### A look at work function and density of states near the Fermi level in films with (11-20) faces that contain hafnium

Calculations with PBE in CP2K 2026.2 give the work function and density of states near the Fermi level of 7 films with (11-20) faces that contain hafnium, collected in the table below. Before these calculations, the crystal structures had been relaxed with PBEsol.

| crystal | crystal structure | film | work function (eV) | DOS within 0.2 eV of the Fermi level (states/eV per atom) |
|---|---|---|---|---|
| HfNb2(11-20) | P-3m1 | 9.4 Å | 4.7 | 1.396 |
| LuZrHf2(11-20) | P-6m2 | 9.7 Å | 3.0 | 1.055 |
| Hf4Al2CN(11-20) | P-3m1 | 6.4 Å | 3.3 | 0.564 |
| HfTa2Nb3C3(11-20) | – | 9 Å, Hf at the surface | 3.2 | 0.533 |
| Hf2HC(11-20) | R-3m | 9.8 Å | 3.4 | 0.512 |
| ZrHfC2(11-20) | R-3m | 8.2 Å | 3.7 | 0.397 |
| HfTiCN(11-20) | R3m | 7.8 Å | 3.3 | 0.275 |

Looking at density of states near the Fermi level alone, HfNb2(11-20) leads with 1.396 states/eV per atom, and HfTiCN(11-20) trails with 0.275 states/eV per atom. Set side by side, the densities of states near the Fermi level and work functions in the table do not follow each other in any obvious way.